The following table holds calculated mean nearest-neighbour distance and maximum zone-centre phonon frequency without LO shift for 11 crystals that contain lanthanum. We run all calculations with PET-OMat-S in UPET.

```
crystal     structure  mean nearest-neighbour distance (Å)  max. phonon at Γ, no LO shift (cm⁻¹)
La3Al2BiO9     P4/mmm                                 2.11                                 802.0
La2TaNbN4       P-6m2                                 2.33                                 656.5
LaMg2TaN4       I-4m2                                 2.19                                 622.6
Ba2LaFeO6       Fm-3m                                 2.18                                 543.4
LaHfN2         P4/mmm                                 2.45                                 499.0
LaAlInAu3        P2/m                                 2.84                                 294.3
LaZn3C2        P6/mmm                                 2.43                                 293.6
LaAlAu3Ge        P2/m                                 2.80                                 282.4
LaMg2Pt9         R-3m                                 2.75                                 242.5
LaZn2GaAs      P4/nmm                                 2.68                                 229.1
RbLaAs           Imm2                                 3.14                                 157.7
```

Crystals with a larger mean nearest-neighbour distance mostly have a lower maximum zone-centre phonon frequency without LO shift. The tendency does not hold for LaAlInAu3 and LaZn2GaAs. With 2.84 Å against 2.68 Å, LaAlInAu3 has the larger mean nearest-neighbour distance, yet its maximum zone-centre phonon frequency without LO shift (294.3 cm⁻¹) is higher than that of LaZn2GaAs (229.1 cm⁻¹).

For maximum zone-centre phonon frequency without LO shift, the values run between 157.7 cm⁻¹ for RbLaAs and 802.0 cm⁻¹ for La3Al2BiO9. A mean maximum zone-centre phonon frequency without LO shift of 592.7 cm⁻¹ holds for the 3 crystals that contain nitrogen, against 355.6 cm⁻¹ for the remaining ones.